Listed are 6 silver-doped crystals with their maximum gap near the Fermi level, substitution energy and maximum atomic spin moment, as calculated by PBE in GPAW.

\begin{tabular}{lrrrrr}
\hline
crystal & crystal structure & defect & max. gap near the Fermi level (eV) & substitution energy (eV) & max. spin moment of an atom (μB) \\
\hline
MgF2 & rutile & Ag-doped, +1.5\% biaxial strain in the (001) plane, cell of 24 atoms & 4.186 & 7.8 & 0.599 \\
MgTiB2O6 & R-3 & Ag-doped, cell of 40 atoms & 1.808 & 6.4 & 0.446 \\
MgZnO2 & P-4m2 & Ag-doped, cell of 32 atoms & 1.043 & 6.2 & 0.306 \\
PbF2 & fluorite & Ag-doped, cell of 24 atoms & 4.324 & 4.5 & 0.226 \\
HfAl2CdO6 & P-3m1 & Ag-doped, cell of 40 atoms & 0.804 & 2.9 & 0.442 \\
CaPdBr6 & R-3 & Ag-doped, cell of 32 atoms & 0.495 & 1.5 & 0.216 \\
\hline
\end{tabular}

The maximum atomic spin moment is largest for Ag-doped MgF2, with 0.599 μB, and smallest for Ag-doped CaPdBr6, with 0.216 μB. On the whole, the substitution energy is higher where the maximum atomic spin moment is larger, although the tendency is not strict. The tendency does not hold for Ag-doped HfAl2CdO6 compared with Ag-doped MgZnO2. With maximum atomic spin moment values of 0.442 μB and 0.306 μB, their substitution energies are 2.9 eV and 6.2 eV, so the substitution energy of Ag-doped HfAl2CdO6 is lower. The energies listed are for neutral defects, with the pure elements as the source and sink of atoms.